The table lists the minimum direct gaps of 7 crystals that contain lithium, calculated with RPBE in SIESTA. We take the crystal structures from an earlier relaxation with PBE. The mean atomic mass is not a result of the calculations but follows from the formula.

```
crystal             mean atomic mass (u)  minimum direct gap (eV)
Li7TaO6 (R3)                          23                     4.64
Li7NbO6 (R3)                          17                     3.93
Li2ZrO3 (C2/c)                        26                     3.89
K2Li3GaO4 (P2_1/c)                    23                     3.63
NaLiI6O16 (P-4)                       44                     2.95
Li2TiWO6 (R3)                         34                     2.95
LiNbO3 (R-3c)                         30                     2.57
```

The table shows a tendency for the minimum direct gap to decrease as the mean atomic mass increases. Compare NaLiI6O16 with LiNbO3: NaLiI6O16 has the higher mean atomic mass (44 u versus 30 u) but the larger minimum direct gap (2.95 eV versus 2.57 eV). LiNbO3 shows the smallest minimum direct gap, 2.57 eV, and Li7TaO6 the largest, 4.64 eV.